Below are the maximum gap near the Fermi level, change in volume per atom and distance to the site's neighbours for 6 point defects in crystals that contain phosphorus. I computed every value with r2SCAN in the unnamed code.

| crystal | crystal structure | defect | max. gap near the Fermi level (eV) | change in volume (%) | mean distance to neighbours (Å) |
|---|---|---|---|---|---|
| Al2GaAs2P | Cm | Te-doped, cell of 36 atoms | 1.75 | 1.81 | 2.6752 |
| CdP2 | Pna2_1 | 25% Au | 1.28 | −3.71 | 2.4535 |
| Ga2AsP | Cm | 25% S | 1.08 | 1.54 | 2.4553 |
| Cd2Sn2AsP3 | C2 | 16.7% Se | 0.32 | 3.63 | 2.7400 |
| Ga5InP6 | Cm | N-doped, cell of 24 atoms | 0.29 | −4.14 | 2.1188 |
| InHgPSe | R3m | 25% Ga | 0.23 | −3.07 | 2.4398 |

Crystals with a larger distance to the site's neighbours mostly have a larger change in volume per atom as well, though not in every case. I note CdP2 with 25% Au as an exception. Against InHgPSe with 25% Ga, it has the larger distance to the site's neighbours (2.4535 Å against 2.4398 Å), while its change in volume per atom is smaller (−3.71 % against −3.07 %). For Ga2AsP with 25% S and InHgPSe with 25% Ga the distance to the site's neighbours is almost the same (2.4553 Å, 2.4398 Å). The change in volume per atom is not: 1.54 % for Ga2AsP with 25% S, −3.07 % for InHgPSe with 25% Ga. Taking only the 3 crystals that contain arsenic, I get a mean change in volume per atom of 2.33 %. The others give −3.64 %.